Listed here are 9 manganese-doped crystals with their change in volume per atom and substitution energy, each obtained from a PET-OMat-S calculation in UPET 0.3.1.

```
crystal    crystal structure                                                               defect  change in volume (%)  substitution energy (eV)
Sc7AlN8                 Cmmm                                           Mn-doped, cell of 32 atoms                 −1.40                       3.9
TiH2                fluorite                                           Mn-doped, cell of 24 atoms                 −2.30                       1.5
Si6Ge5Sn                P3m1                                           Mn-doped, cell of 36 atoms                 −0.29                       1.5
NbW2Mo2C5               P3m1                                           Mn-doped, cell of 40 atoms                 −1.06                       1.2
TaSiAs                P4/nmm                                           Mn-doped, cell of 24 atoms                 −1.48                       1.7
GaCuSe2                I-42d  Mn-doped, −1.6% biaxial strain in the (001) plane, cell of 32 atoms                  1.05                       0.4
LuFe2            cubic Laves                                           Mn-doped, cell of 24 atoms                 −0.02                       0.2
Au5Sn                    R32                                           Mn-doped, cell of 24 atoms                 −0.50                       0.0
Ti3Al8W                 Amm2                                           Mn-doped, cell of 36 atoms                 −0.75                       1.1
```

The highest substitution energy in the table belongs to Mn-doped Sc7AlN8, at 3.9 eV, and the lowest to Mn-doped Au5Sn, at 0.0 eV. With some exceptions, the crystals whose change in volume per atom is larger show a lower substitution energy. For Mn-doped Sc7AlN8 and Mn-doped TiH2, things go the other way: Mn-doped Sc7AlN8 leads in change in volume per atom with −1.40 % against −2.30 %, but its substitution energy is higher, at 3.9 eV compared with 1.5 eV.

All defects considered here are neutral. Their energies refer to atoms exchanged with the pure elements.